**A look at ionisation energy, electron affinity and minimum direct gap in films that contain nitrogen**

Here are 7 films that contain nitrogen, with their ionisation energy, electron affinity and minimum direct gap as calculated with vdW-DF-cx using SIESTA. The atoms sit where a prior relaxation with PBEsol placed them.

```
crystal,crystal structure,film,ionisation energy (eV),electron affinity (eV),minimum direct gap (eV)
ScInN2(010),C2/m,6.5 Å,4.20,3.86,0.34
InN(11-20),wurtzite,7.1 Å,5.34,4.71,0.73
NbNO(010),P2_1/c,10.0 Å,3.05,2.12,0.93
GaN(10-10),wurtzite,11.0 Å,5.67,3.99,1.69
ZnGeN2(010),Pna2_1,12.8 Å,5.92,4.18,1.74
Si3N4(0001),P6_3/m,5.8 Å,6.14,3.85,2.28
Ga2PN(11-20),R3m,3.5 Å,5.57,3.12,2.46
```

Si3N4(0001) tops the list for ionisation energy with 6.14 eV, while NbNO(010) comes last with 3.05 eV. Where the ionisation energy is higher, the minimum direct gap is mostly larger too. Not every pair fits. With an ionisation energy of 5.92 eV, ZnGeN2(010) is ahead of Ga2PN(11-20) at 5.57 eV, but its minimum direct gap of 1.74 eV is smaller than the 2.46 eV of Ga2PN(11-20).